# Computed outward shift of the neighbours and maximum shift of a host atom for a set of antimony vacancies in crystals that contain selenium

Below we give the outward shift of the neighbours and maximum shift of a host atom for 9 antimony vacancies in crystals that contain selenium, as calculated with PBE in VASP 6.6.1.

<table>
<tr><th>crystal</th><th>crystal structure</th><th>defect</th><th>mean outward shift of neighbours (Å)</th><th>max. shift of a host atom (Å)</th></tr>
<tr><td>Na3SbSe3</td><td>P2_13</td><td>Sb vacancy, cell of 27 atoms</td><td>−0.302</td><td>2.19</td></tr>
<tr><td>Bi2Sb2Te3Se3</td><td>–</td><td>Sb vacancy (next to 1 Se and 5 Te), sheet, cell of 19 atoms</td><td>−0.051</td><td>1.31</td></tr>
<tr><td>BiSbTe2Se</td><td>–</td><td>Sb vacancy (next to 2 Se and 4 Te), sheet, cell of 19 atoms</td><td>−0.037</td><td>1.29</td></tr>
<tr><td>Sb2As2Te3Se3</td><td>–</td><td>Sb vacancy (next to 3 Se and 2 Te), sheet, cell of 29 atoms</td><td>−0.048</td><td>0.60</td></tr>
<tr><td>BiSb3Te4Se2</td><td>–</td><td>Sb vacancy (next to 3 Se and 3 Te), sheet, cell of 19 atoms</td><td>0.097</td><td>0.30</td></tr>
<tr><td>Sb2Se3</td><td>–</td><td>Sb vacancy (6-fold site), sheet, cell of 29 atoms</td><td>0.042</td><td>0.27</td></tr>
<tr><td>Sb6Te8Se</td><td>Cm</td><td>Sb vacancy (site 1 of 6), cell of 29 atoms</td><td>0.002</td><td>0.21</td></tr>
<tr><td>Sb4Te5Se</td><td>Cm</td><td>Sb vacancy (site 3 of 4), cell of 29 atoms</td><td>−0.004</td><td>0.18</td></tr>
<tr><td>Sb2TeSe2</td><td>–</td><td>Sb vacancy (next to 6 Se), sheet, cell of 34 atoms</td><td>0.089</td><td>0.15</td></tr>
</table>

Of all entries, the Sb vacancy in Na3SbSe3 shows the largest maximum shift of a host atom, at 2.19 Å, while the Sb vacancy in Sb2TeSe2 shows the smallest maximum shift of a host atom, at 0.15 Å. A larger outward shift of the neighbours mostly goes with a smaller maximum shift of a host atom in this set. One exception is the Sb vacancy in BiSb3Te4Se2: its outward shift of the neighbours is larger than that of the Sb vacancy in Sb4Te5Se (0.097 Å against −0.004 Å), yet its maximum shift of a host atom is larger (0.30 Å against 0.18 Å).